**Films with (0001) faces: work function and density of states near the Fermi level**

The data set covers 8 films with (0001) faces. For each crystal it gives work function and density of states near the Fermi level, calculated with revPBE using GPAW. The input structures had been relaxed with PBE.

```
crystal       crystal structure                     film  work function (eV)  DOS within 0.2 eV of the Fermi level (states/eV per atom)
Ti2O3(0001)                R-3c                    7.0 Å               2.907                                                      1.264
Co5Pd2(0001)                  –  14 Å, Pd at the surface               4.795                                                      1.023
Co(0001)                      –  14 Å, Co at the surface               4.814                                                      0.876
In(0001)               P6_3/mmc                    5.5 Å               3.825                                                      0.727
GaAlP2(0001)                  –  13 Å, Al at the surface               4.284                                                      0.646
GaInP2(0001)                  –  13 Å, In at the surface               4.676                                                      0.558
GaBP2(0001)                   –   13 Å, B at the surface               3.827                                                      0.443
Al3Cu2(0001)              P-3m1                   15.2 Å               4.211                                                      0.332
```

In this table, work function and density of states near the Fermi level show no clear relation. The density of states near the Fermi level ranges from 0.332 states/eV per atom for Al3Cu2(0001) to 1.264 states/eV per atom for Ti2O3(0001). The mean density of states near the Fermi level is 0.549 states/eV per atom for the 3 crystals that contain gallium. For the remaining crystals it is 0.844 states/eV per atom.